# Computed gap between filled and empty levels and maximum atomic spin moment in point defects in crystals that contain nitrogen

Each of the 6 point defects in crystals that contain nitrogen below was calculated with PBE+D3 in SIESTA 5.4.2, and the table gives the resulting gap between filled and empty levels and maximum atomic spin moment. Before these calculations, the structures had been relaxed with r2SCAN.

```
crystal	crystal structure	defect	gap between filled and empty levels (eV)	max. spin moment of an atom (μB)
SiGe5N8	Pm	N vacancy (site 1 of 8), cell of 27 atoms	0.000	0.2
MgSnN2	R3m	C-doped, cell of 28 atoms	0.000	0.7
Ge2SnN4	P2_1/m	Sn vacancy, cell of 27 atoms	0.087	0.9
NaNO3	R-3c	Hg-doped, cell of 40 atoms	0.182	0.4
Si3N4	P6_3/m	C-doped, cell of 28 atoms	0.524	0.7
Li2PNO2	Cmc2_1	N interstitial, cell of 49 atoms	1.030	0.4
```

Of the crystals in the table, the Sn vacancy in Ge2SnN4 has the largest maximum atomic spin moment, 0.9 μB, and the N vacancy in SiGe5N8 the smallest, 0.2 μB. Sorted by maximum atomic spin moment, the crystals show no clear pattern in their gaps between filled and empty levels.